For this exercise, 17 crystals of space group Cm were calculated with optB88-vdW in SIESTA 5.4.2, and the table gives their band gaps. These calculations start from structures that had already been relaxed with PBEsol. Keep in mind that the mean atomic mass needs no calculation of this kind, since the formula alone fixes it.

```
crystal	band gap (eV)	mean atomic mass (u)
Ge2Bi2Te3Se2	0.25	122.66
Al3GaIn2N6	1.85	38.70
Sc2TiSiO7	4.11	25.26
HfSi2GeSn2N8	1.05	46.91
Si7SnC8	1.07	25.71
Al3Ga2InP6	1.57	43.42
Ge2Sb2Te3Se2	0.00	103.28
CoIr2Ru	0.00	136.11
Sc2Al3GaN6	3.08	27.05
AlGa2Sb3	0.19	88.62
Ge2BiSb3Se8	0.22	96.52
Si4GeC3	0.00	27.63
Si4Ge3SnC2	0.00	47.30
AlGa2SbAs2	0.26	73.01
YSc2Al3N6	2.82	28.65
AlGaO3	3.27	28.94
Co2RhIr	0.00	103.25
```

Crystals with a higher mean atomic mass mostly have a smaller band gap. Check AlGa2SbAs2 and Si4GeC3 for yourself. AlGa2SbAs2 has the higher mean atomic mass (73.01 u, against 27.63 u for Si4GeC3), yet its band gap (0.26 eV) is larger than that of Si4GeC3 (0.00 eV). We see the same departure from the trend for Ge2Bi2Te3Se2 and Si4Ge3SnC2. Although Ge2Bi2Te3Se2 has a higher mean atomic mass than Si4Ge3SnC2 (122.66 u versus 47.30 u), its band gap (0.25 eV) is larger than that of Si4Ge3SnC2 (0.00 eV).